### Band gaps for a set of crystals that contain indium

The table lists the band gaps of 8 crystals that contain indium, calculated with PBEsol in SIESTA 5.4.2. Prior to these calculations, the structures were relaxed with r2SCAN. The mean atomic mass in the table is taken from the chemical formula, not from the calculations.

| crystal | structure | band gap (eV) | mean atomic mass (u) |
|---|---|---|---|
| InAlSb2 | R3m | 0.42 | 96.33 |
| ScInO3 | R32 | 2.83 | 41.55 |
| In3Os | P4_2/mnm | 0.47 | 133.67 |
| LuGaIn2O6 | P-6m2 | 1.43 | 57.03 |
| ScTaInAs | Pmmn | 0.00 | 103.91 |
| InAlN2 | R3m | 0.95 | 42.45 |
| ScIn3N4 | Pm | 0.76 | 55.68 |
| YScIn2N4 | I-4m2 | 1.14 | 52.44 |

ScInO3 shows the largest band gap, 2.83 eV, while ScTaInAs shows the smallest band gap, 0.00 eV. Crystals with a higher mean atomic mass tend to have a smaller band gap. LuGaIn2O6 and InAlN2 run against this tendency: LuGaIn2O6 has the higher mean atomic mass (57.03 u against 42.45 u), yet its band gap is larger (1.43 eV against 0.95 eV).